### Crystals of space group C2/c, calculated density and volume per atom

For 12 crystals of space group C2/c, the density and volume per atom were calculated with SevenNet-0, using SevenNet 0.13.0. The values are given in the table below. It should be noted that the mean atomic mass is taken from the formula rather than from the calculations.

```
crystal    density (g/cm³)  mean atomic mass (u)  volume per atom (Å³)
Pd4B3                9.463                  65.4                  11.5
Ta2O5                8.432                  63.1                  12.4
BiSbO4               7.793                  65.8                  14.0
BiVO4                7.026                  54.0                  12.8
Nb2O5                4.953                  38.0                  12.7
CaGeSnO5             4.836                  38.9                  13.4
K3Bi2                4.235                 107.1                  42.0
SrZnSi2O6            4.179                  30.5                  12.1
Li2ZrO3              4.045                  25.5                  10.5
V2O5                 4.020                  26.0                  10.7
NaSbS2               3.450                  52.2                  25.1
Mg3Al2N4             3.047                  20.3                  11.1
```

A higher density tends to go with a higher mean atomic mass in this table. This does not hold for Ta2O5 and K3Bi2. The density of Ta2O5 is higher (8.432 g/cm³ against 4.235 g/cm³), but its mean atomic mass is lower (63.1 u against 107.1 u). K3Bi2 is the less dense of the two although its atoms are heavier. This is explained by the larger volume per atom of K3Bi2, 42.0 Å³ against 12.4 Å³ for Ta2O5. Since density is the mean atomic mass divided by the volume per atom, the larger volume outweighs the larger mass. Similarly, the tendency is not reproduced in the comparison of SrZnSi2O6 with NaSbS2. Of the two, SrZnSi2O6 has the higher density (4.179 g/cm³, compared with 3.450 g/cm³ for NaSbS2), while its mean atomic mass (30.5 u) is lower than that of NaSbS2 (52.2 u). Despite its heavier atoms, NaSbS2 is less dense than SrZnSi2O6. Each atom of NaSbS2 occupies more room (25.1 Å³ against 12.1 Å³), and because density equals mean atomic mass over volume per atom, this accounts for the difference. Of the crystals listed, Pd4B3 has the highest density, at 9.463 g/cm³, and Mg3Al2N4 the lowest, at 3.047 g/cm³.